### Films that contain indium: calculated ionisation energy, minimum direct gap, surface energy and electron affinity

The following table contains calculated ionisation energy, minimum direct gap, surface energy and electron affinity for 9 films that contain indium. All calculations used PBEsol and were run in GPAW 26.7.0.

```
crystal,crystal structure,film,ionisation energy (eV),minimum direct gap (eV),surface energy (J/m²),electron affinity (eV)
AlIn2P3(010),Cc,6.1 Å,5.415,0.799,0.9,4.89
GaIn2P3(010),Imm2,18.2 Å,5.045,1.070,0.8,3.97
AlInP2(110),I-42d,4.0 Å,5.748,2.086,0.7,3.80
In2O3(0001),R-3c,7.3 Å,6.743,1.629,1.1,5.11
Al2In3SbP4(010),Cm,6.2 Å,5.286,0.728,0.7,4.78
GaInBiAs(11-20),R3m,8.8 Å,4.472,0.580,0.4,3.89
AlGaInAs3(110),C222_1,11.0 Å,4.598,0.387,1.1,4.24
In2SbAs(11-20),P3m1,4.4 Å,5.155,1.500,0.4,3.66
AlIn2Sb3(11-20),P3m1,4.5 Å,4.946,1.332,0.4,3.77
```

Crystals with a larger electron affinity generally also have a higher surface energy, although the trend is not without exceptions. A comparison of AlIn2P3(010) and AlGaInAs3(110) runs against this tendency. AlIn2P3(010) has the larger electron affinity of the two (4.89 eV against 4.24 eV), while its surface energy (0.9 J/m²) is lower than that of AlGaInAs3(110) (1.1 J/m²). With an electron affinity of 3.80 eV for AlInP2(110) and 3.77 eV for AlIn2Sb3(11-20), the two crystals are almost equal in this respect, but the surface energy is 0.7 J/m² for AlInP2(110) and 0.4 J/m² for AlIn2Sb3(11-20). In2O3(0001) shows the largest electron affinity of all entries, 5.11 eV. At the other end of the range lies In2SbAs(11-20), with 3.66 eV.